The effective electron mass and band gap of crystals that contain calcium from calculation

For 7 crystals that contain calcium, the effective electron mass and band gap were computed at the TASK level with GPAW. The values are given in the table. The calculations were carried out on structures relaxed with PBE. Values of the mean atomic mass were taken from the formula of each crystal rather than from the calculations.

```
crystal,structure,mean atomic mass (u),electron mass (mₑ),band gap (eV)
SrCaSn2O6,Fm-3m,46.1,0.24,2.8
SrCaSn2O6,P4/mmm,46.1,0.24,2.8
CaMgAsI,Pmm2,66.6,0.34,2.8
CaZnAsI,Pmm2,76.8,0.27,2.4
CaCdAsI,Pmm2,88.6,0.27,2.3
CaHgGeSe3,P-6,91.7,1.63,1.3
CaHgSnSe3,P-6,99.4,1.28,1.1
```

In general, a higher mean atomic mass went together with a larger effective electron mass, although not in every case. The tendency did not hold for CaCdAsI compared with CaMgAsI: with a higher mean atomic mass (88.6 u against 66.6 u), CaCdAsI had a smaller effective electron mass, 0.27 mₑ against 0.34 mₑ. The 3 crystals that contain iodine had a mean effective electron mass of 0.29 mₑ, compared with 0.85 mₑ for the others.